Values of minimum direct gap, mean nearest-neighbour distance and density for crystals of space group C2 that contain oxygen

With r2SCAN+D3(BJ)-ATM in the unnamed plane-wave code, the minimum direct gap, mean nearest-neighbour distance and density were calculated for 7 crystals of space group C2 that contain oxygen, and the table collects the results.

```
crystal      minimum direct gap (eV)  mean nearest-neighbour distance (Å)  density (g/cm³)
MgHfSi2O7                      5.546                                 1.70             4.93
Na3LiNb4O12                    4.350                                 1.97             3.98
As4S3O3                        2.796                                 1.94             3.57
P4S3O3                         2.638                                 1.79             2.37
Bi4S3O3                        1.747                                 2.31             7.50
Bi4Se3O3                       1.423                                 2.33             7.81
NbBr2O                         1.273                                 2.22             4.81
```

The minimum direct gap ranges from 1.273 eV for NbBr2O to 5.546 eV for MgHfSi2O7. On the whole, the mean nearest-neighbour distance falls as the minimum direct gap rises, though not in every case. A counterexample is Na3LiNb4O12, whose minimum direct gap of 4.350 eV is larger than the 2.638 eV of P4S3O3, while its mean nearest-neighbour distance, 1.97 Å, is larger than the 1.79 Å found for P4S3O3.